Here we look at 13 films with (10-10) faces that contain germanium. For each one, the density of states near the Fermi level, work function and surface energy were computed with PBEsol, using VASP 6.6.1, and the results are collected in the table.

```
crystal,crystal structure,film,DOS within 0.2 eV of the Fermi level (states/eV per atom),work function (eV),surface energy (J/m²)
Ni2Ge(10-10),P6_3/mmc,6.9 Å,0.71,4.8,1.9
Pd6Si2Ge(10-10),P-62m,11.3 Å,0.26,4.8,1.7
CaGe2(10-10),P6_3mc,13.8 Å,0.20,3.6,1.0
Si2GeC(10-10),P6_3mc,5.9 Å,0.43,4.6,0.9
TiCoGe(10-10),P-62m,21.1 Å,0.84,4.1,2.7
LiTlGe(10-10),P6_3mc,11.7 Å,0.24,4.1,0.5
Ni6Ge2P(10-10),P-62m,15.9 Å,0.36,4.8,1.9
MnPdGe(10-10),P-62m,10.2 Å,0.47,4.6,1.6
TiPdGe(10-10),P-62m,15.1 Å,0.76,4.5,2.0
Pt2Ge(10-10),P-62m,17.6 Å,0.27,5.2,1.6
Pd2Ge(10-10),P-62m,5.8 Å,0.34,4.7,1.6
ScAgGe(10-10),P-62m,3.9 Å,1.08,4.2,1.5
HfFeGe(10-10),P-62m,5.6 Å,0.75,3.9,2.6
```

For work function, the table runs from 3.6 eV for CaGe2(10-10) up to 5.2 eV for Pt2Ge(10-10). It is worth checking whether work function and density of states near the Fermi level are related. In this table they show no clear connection.